The table below lists the distance to the site's neighbours and maximum gap near the Fermi level of 11 point defects in crystals that contain zinc, all calculated with PBEsol in the unnamed plane-wave code.

| crystal | crystal structure | defect | mean distance to neighbours (Å) | max. gap near the Fermi level (eV) |
|---|---|---|---|---|
| ZnTe | P6_422 | 16.7% Hg | 2.931 | 0.5 |
| MgZnCd2S4 | Pm | 6.25% Cl | 2.659 | 1.6 |
| ZnIn2Se4 | I-4 | Cd-doped, −1% biaxial strain in the (001) plane, cell of 35 atoms | 2.631 | 0.9 |
| ZnS | wurtzite | 12.5% Te | 2.537 | 1.5 |
| ZnAlNO | Pmc2_1 | Cl-doped, cell of 32 atoms | 2.323 | 1.8 |
| ZnSnP2 | I-42d | Pd-doped, cell of 32 atoms | 2.317 | 0.3 |
| InGaZnO4 | R3m | Sb-doped, cell of 28 atoms | 2.273 | 0.7 |
| MgZn2O3 | Pmm2 | 12.5% Ag | 2.193 | 0.9 |
| Ba2ZnAsN | P2_1/m | In-doped, cell of 40 atoms | 2.094 | 0.5 |
| ScZnInO4 | R3m | Ge-doped, cell of 28 atoms | 2.007 | 1.5 |
| MgZn4CdO6 | Cm | Ga-doped, cell of 24 atoms | 1.902 | 0.6 |

The distance to the site's neighbours is largest for ZnTe with 16.7% Hg, at 2.931 Å, and smallest for Ga-doped MgZn4CdO6, at 1.902 Å. The distance to the site's neighbours and the maximum gap near the Fermi level do not appear to be related in any clear way here. MgZnCd2S4 with 6.25% Cl and Cd-doped ZnIn2Se4 have nearly the same distance to the site's neighbours, 2.659 Å and 2.631 Å, but clearly different maximum gaps near the Fermi level: 1.6 eV and 0.9 eV. Of the crystals in the table, 5 contain oxygen. Their mean distance to the site's neighbours is 2.140 Å, while that of the others is 2.528 Å.